## Calculated effective hole mass and density of crystals of space group R-3m

Calculations with r2SCAN in the unnamed plane-wave code were carried out for 18 crystals of space group R-3m, and the resulting effective hole mass and density are tabulated below.

```
crystal      hole mass (mₑ)  density (g/cm³)
SrCaO2                 0.89              4.3
YSc2Al2N5              0.45              4.7
Sc3BN4                 0.45              4.2
ScSiO                  0.86              3.4
HgPb3Se4               0.49              8.5
HfGe5N8                0.45              7.3
GaCuS2                 0.64              4.3
Cs2Sn2O3               0.27              5.0
NaBiO2                 2.54              7.3
La4ZrHf3O14            0.83              7.4
YSc2Ga2N5              0.66              5.8
CdHgC2N4               1.08              6.0
Ga4C3                  0.36              6.1
Sc3GaN4                0.69              5.0
Ge3Sn3N8               0.70              7.0
Na4HgSb2               0.57              3.8
YSc2In2N5              0.44              6.4
BaHgS2                 0.84              4.3
```

The effective hole mass ranges from 0.27 mₑ for Cs2Sn2O3 to 2.54 mₑ for NaBiO2. No clear relation between the effective hole mass and the density can be seen in this table.

The calculations do not decide whether all the crystals can be made, and some of them have not been made at all.